The following 12 crystals of three elements were calculated with r2SCAN+D3(BJ) in VASP 6.6.1, and the table reports their density of states near the Fermi level and Fermi velocity. Structural relaxation was carried out beforehand with PBEsol, and the resulting structures were used without further change. The mean atomic mass column follows from the formula of each crystal and is included for reference.

| crystal | structure | DOS within 0.2 eV of the Fermi level (states/eV per atom) | mean Fermi velocity (×10⁵ m/s) | mean atomic mass (u) |
|---|---|---|---|---|
| B2PN | R-3m | 0.23 | 10.8 | 16.7 |
| Ga2PN | R-3m | 0.25 | 9.3 | 46.1 |
| BaAg2Pb | R-3m | 0.29 | 7.2 | 140.1 |
| AlCuAg2 | I-4m2 | 0.30 | 10.7 | 76.6 |
| SrIn2Ag | P4/mmm | 0.34 | 7.5 | 106.3 |
| Li2CdAg | F-43m | 0.34 | 9.8 | 58.5 |
| AlHgO2 | R-3m | 0.35 | 3.8 | 64.9 |
| In2CuSn | C2/m | 0.37 | 11.7 | 103.0 |
| BaGaAg2 | R-3m | 0.51 | 6.0 | 105.7 |
| ZnCuO2 | P3m1 | 0.63 | 2.3 | 40.2 |
| CuHgO2 | P3m1 | 0.77 | 1.9 | 74.0 |
| Eu2TeS | P4/mmm | 1.33 | 0.7 | 115.9 |

The density of states near the Fermi level is highest for Eu2TeS and lowest for B2PN, with values of 1.33 states/eV per atom and 0.23 states/eV per atom respectively. Taken as a whole, the entries with a higher density of states near the Fermi level show a lower Fermi velocity in most cases. In2CuSn and BaAg2Pb run counter to this tendency. In2CuSn has the higher density of states near the Fermi level of the two, 0.37 states/eV per atom against 0.29 states/eV per atom, but a higher Fermi velocity, 11.7 ×10⁵ m/s against 7.2 ×10⁵ m/s.